## C-axis lattice thermal conductivity at 300 K, mean nearest-neighbour distance and formation energy across a set of crystals of two elements

The table lists 13 crystals of two elements together with their c-axis lattice thermal conductivity at 300 K, mean nearest-neighbour distance and formation energy, as calculated with PET-OMat-S in UPET. The mean atomic mass is given by the formula of each crystal and is not an output of the calculations.

```
crystal  structure  c-axis lattice thermal conductivity at 300 K (W/(m K))  mean nearest-neighbour distance (Å)  mean atomic mass (u)  formation energy (eV/atom)
LaCl3       P6_3/m                                                     2.3                               2.9570                 61.31                     -2.6293
AlN       wurtzite                                                   253.2                               1.9019                 20.49                     -1.4665
MgSe      wurtzite                                                    20.6                               2.5953                 51.64                     -1.2554
AlP       P4_2/mnm                                                    51.6                               2.3678                 28.98                     -0.5669
BeTe      wurtzite                                                    58.1                               2.4517                 68.31                     -0.3756
BP            R-3m                                                   304.4                               1.8686                 20.89                     -0.3327
GaAs      wurtzite                                                    27.7                               2.4886                 72.32                     -0.3277
GaSb      wurtzite                                                    17.5                               2.6893                 95.74                     -0.1378
GaSb          R-3m                                                    12.8                               2.6059                 95.74                     -0.0744
BAs       wurtzite                                                   726.2                               2.0825                 42.87                      0.0036
SiGe3        P-3m1                                                    25.9                               2.4363                 61.49                      0.0151
Si3Ge         P3m1                                                    50.6                               2.3848                 39.22                      0.0237
Si7Ge           R3                                                    16.6                               2.3566                 33.65                      0.1626
```

On the whole, the c-axis lattice thermal conductivity at 300 K goes down as the mean nearest-neighbour distance goes up, although some crystals may not fit the trend. A case that breaks the pattern is BeTe next to Si7Ge. Its mean nearest-neighbour distance is larger, 2.4517 Å compared with 2.3566 Å, and still its c-axis lattice thermal conductivity at 300 K is higher, 58.1 W/(m K) compared with 16.6 W/(m K). The c-axis lattice thermal conductivity at 300 K ranges from 2.3 W/(m K) for LaCl3 up to 726.2 W/(m K) for BAs.